For 18 crystals of space group Cm that contain antimony, mean nearest-neighbour distance and formation energy were calculated with PET-OMAD-S in UPET and are given in the table.

| crystal | mean nearest-neighbour distance (Å) | formation energy (eV/atom) |
|---|---|---|
| Ga6SbAs3P2 | 2.4080 | -0.290 |
| Al8In2Sb5P5 | 2.4651 | -0.251 |
| AlGa3SbAs3 | 2.4721 | -0.269 |
| Ga4InSb2As3 | 2.5133 | -0.199 |
| Ga7Sb4As3 | 2.5192 | -0.186 |
| Al2In3SbAs4 | 2.5454 | -0.229 |
| Al3Ga3Sb4As2 | 2.5467 | -0.171 |
| GaIn4Sb3P2 | 2.5603 | -0.119 |
| AlGaIn2Sb2As2 | 2.5691 | -0.155 |
| AlGa2InSb3As | 2.5932 | -0.119 |
| AlGa3Sb4 | 2.6464 | -0.121 |
| Al2Ga2InSb5 | 2.6680 | -0.105 |
| Al2In6Sb7As | 2.6810 | -0.098 |
| Ga2CdSnSb4 | 2.6854 | -0.039 |
| GaInSb2 | 2.6939 | -0.089 |
| Al2CdSnSb4 | 2.6953 | -0.038 |
| Bi2Sb2P3I3 | 2.7053 | 0.100 |
| Ca2Mg3CdSb4 | 2.9103 | -0.671 |

At the top of the range in mean nearest-neighbour distance stood Ca2Mg3CdSb4 with 2.9103 Å, and at the bottom Ga6SbAs3P2 with 2.4080 Å. A tendency showed between mean nearest-neighbour distance and formation energy: the two mostly rose together. Against this tendency, Ca2Mg3CdSb4 had a larger mean nearest-neighbour distance than GaIn4Sb3P2 (2.9103 Å and 2.5603 Å) but a lower formation energy (-0.671 eV/atom and -0.119 eV/atom).